9 crystals that contain titanium are listed below with their minimum optical phonon frequency, volume per atom and density. All values were calculated with optB88-vdW in CP2K 2026.2.

| crystal | min. optical phonon at Γ (cm⁻¹) | volume per atom (Å³) | density (g/cm³) |
|---|---|---|---|
| CaLa2Ti (P-3m1) | −30.26 | 33.1 | 4.59 |
| TiSe2 (CdI2 type) | 120.26 | 22.5 | 5.07 |
| Ti3Te5Se (R3) | 88.50 | 27.6 | 5.75 |
| TiWTe2S2 (P-6m2) | −38.42 | 22.7 | 6.71 |
| TiPdGe (half-Heusler) | 196.27 | 17.8 | 7.05 |
| Ti3AuC (Pm-3m) | 121.38 | 14.6 | 8.04 |
| HfTiN2 (P-6m2) | 178.58 | 10.6 | 9.95 |
| TiTaN2 (P-3m1) | 187.08 | 10.4 | 10.26 |
| TiAlIrRu (P4mm) | 133.85 | 14.2 | 10.75 |

- TiPdGe has the highest minimum optical phonon frequency in the table (196.27 cm⁻¹), and TiWTe2S2 has the lowest minimum optical phonon frequency (−38.42 cm⁻¹).
- A higher minimum optical phonon frequency mostly goes with a smaller volume per atom in this table.
- TiPdGe runs against this: its minimum optical phonon frequency is higher than that of HfTiN2 (196.27 cm⁻¹ against 178.58 cm⁻¹), yet its volume per atom is larger (17.8 Å³ against 10.6 Å³).

Negative entries in the phonon table denote imaginary frequencies. A structure with such a mode is not stable in this form.